# A table of maximum shift of a host atom and outward shift of the neighbours for germanium vacancies

For 13 germanium vacancies, the maximum shift of a host atom and outward shift of the neighbours were computed with r2SCAN in VASP 6.6.1, and the results appear in the table.

```
crystal      crystal structure                                                     defect  max. shift of a host atom (Å)  mean outward shift of neighbours (Å)
Mg8SiGe3                 Pm-3m                               Ge vacancy, cell of 23 atoms                            0.0                                −0.039
SiGe3                     C2/m       Ge vacancy (next to 3 Ge and 1 Si), cell of 31 atoms                            0.4                                −0.262
Si3Ge3Sn2                   Pm       Ge vacancy (next to 2 Ge and 2 Si), cell of 31 atoms                            2.2                                −0.633
Si3Ge3N8                    P3                 Ge vacancy (site 1 of 2), cell of 27 atoms                            0.2                                 0.110
SiGe2                     P3m1                 Ge vacancy (site 2 of 8), cell of 35 atoms                            0.3                                −0.239
Ge6Te5Se                    Cm                 Ge vacancy (site 2 of 6), cell of 35 atoms                            0.2                                 0.014
GeO2                  P4_12_12                               Ge vacancy, cell of 23 atoms                            0.7                                −0.391
TiSiGe                    Fdd2                               Ge vacancy, cell of 35 atoms                            0.1                                −0.044
SiGeO4                     I-4                               Ge vacancy, cell of 29 atoms                            1.0                                −0.315
Si3Ge4Sn3                   Cm       Ge vacancy (next to 3 Ge and 1 Si), cell of 29 atoms                            2.3                                −0.605
WMo3Si4Ge4                P4mm  Ge vacancy (next to 5 Ge, 4 Mo and 1 W), cell of 23 atoms                            0.2                                −0.050
Si5Ge4Sn3C4               P3m1                 Ge vacancy (site 4 of 4), cell of 47 atoms                            0.4                                −0.332
Si5Ge7                    P3m1                 Ge vacancy (site 2 of 7), cell of 47 atoms                            0.3                                −0.135
```

No crystal in the table exceeded the outward shift of the neighbours of the Ge vacancy in Si3Ge3N8, which came to 0.110 Å, and none fell below the −0.633 Å of the Ge vacancy in Si3Ge3Sn2. Crystals with a larger maximum shift of a host atom mostly had a smaller outward shift of the neighbours. A counterexample came from the Ge vacancy in Si3Ge3N8 and the Ge vacancy in Mg8SiGe3: with 0.2 Å the maximum shift of a host atom of the Ge vacancy in Si3Ge3N8 was larger than the 0.0 Å of the Ge vacancy in Mg8SiGe3, but its outward shift of the neighbours of 0.110 Å was larger than −0.039 Å. Averaged over the 3 crystals that contain tin, the outward shift of the neighbours came to −0.523 Å. For the others it was −0.135 Å.